We report the effective hole mass, mean nearest-neighbour distance and band gap of 10 crystals that contain silicon. Each value was calculated with AM05, as implemented in SIESTA.

| crystal | hole mass (mₑ) | mean nearest-neighbour distance (Å) | band gap (eV) |
|---|---|---|---|
| SiGeO4 (P-42_1m) | 1.27 | 1.802 | 2.46 |
| Si5Ge2Sn (Cm) | 0.15 | 2.402 | 0.32 |
| Cu4SiGeS6 (P1) | 0.41 | 2.211 | 0.48 |
| MgZnSiO4 (Imma) | 1.13 | 1.792 | 3.13 |
| ZrSiGe2O8 (P3m1) | 2.08 | 1.709 | 2.82 |
| Si3SnO8 (P3m1) | 1.96 | 1.645 | 2.90 |
| ZrSi2GeO8 (Cmm2) | 1.74 | 1.827 | 2.08 |
| Si4GeSn (C222_1) | 0.15 | 2.431 | 0.42 |
| Mg3ZnSi2O8 (R-3m) | 1.37 | 1.791 | 3.61 |
| Si2SnO6 (C2) | 2.77 | 1.671 | 3.20 |

Averaged over the 7 crystals that contain oxygen, the effective hole mass is 1.76 mₑ, against 0.24 mₑ for the other crystals. Where the effective hole mass is larger, the mean nearest-neighbour distance is usually smaller. Compared with MgZnSiO4, ZrSi2GeO8 has a larger effective hole mass (1.74 mₑ against 1.13 mₑ) but a larger mean nearest-neighbour distance (1.827 Å against 1.792 Å), contrary to the trend.